**Point defects in crystals that contain niobium: calculated defect formation energy, outward shift of the neighbours, density of states near the Fermi level and maximum shift of a host atom**

The table lists the defect formation energy, outward shift of the neighbours, density of states near the Fermi level and maximum shift of a host atom of 9 point defects in crystals that contain niobium. All values were calculated with PBEsol in VASP 6.6.1.

```
crystal     crystal structure                                                defect  defect formation energy (eV)  mean outward shift of neighbours (Å)  DOS within 0.4 eV of the Fermi level (states/eV per atom)  max. shift of a host atom (Å)
TiNbRu2                P4/mmm                          Ru vacancy, cell of 31 atoms                          1.35                                 -0.09                                                       0.69                           0.12
Ti2TaNbSi4               Pmmm  Ti vacancy (next to 8 Si and 4 Ta), cell of 31 atoms                          2.28                                 -0.09                                                       0.51                           0.14
Nb4AsP3                  Pmm2            Nb vacancy (site 1 of 4), cell of 31 atoms                          4.92                                 -0.04                                                       0.46                           0.08
Nb3CN2                  P-6m2                     C-on-N antisite, cell of 24 atoms                          2.32                                  0.00                                                       0.44                           0.01
TaNb5C2N4                  Cm             N vacancy (site 3 of 4), cell of 23 atoms                          2.73                                  0.01                                                       0.36                           0.04
TaNb3N4                  Pmm2                   Nb-on-Ta antisite, cell of 32 atoms                         -0.17                                  0.01                                                       0.21                           0.01
Ti2NbCN2                 P3m1                           C vacancy, cell of 23 atoms                          0.98                                  0.06                                                       0.42                           0.07
Ta2Nb3CN4                  Cm    Nb vacancy (next to 2 C and 4 N), cell of 29 atoms                          4.08                                  0.14                                                       0.30                           0.16
NbSi3C4                  P3m1             C vacancy (site 2 of 4), cell of 31 atoms                          2.25                                  0.19                                                       0.32                           0.60
```

The mean outward shift of the neighbours is 0.08 Å over the 5 crystals that contain carbon. Over all other crystals it is -0.05 Å. Crystals with a higher density of states near the Fermi level tend to have a smaller outward shift of the neighbours. A counterexample is found in the C vacancy in NbSi3C4 and the Nb-on-Ta antisite in TaNb3N4. With 0.32 states/eV per atom against 0.21 states/eV per atom, the C vacancy in NbSi3C4 has the higher density of states near the Fermi level. With 0.19 Å against 0.01 Å, its outward shift of the neighbours is still larger than that of the Nb-on-Ta antisite in TaNb3N4. All defects considered here carry no charge. Atoms are exchanged with the pure elements in computing their energies.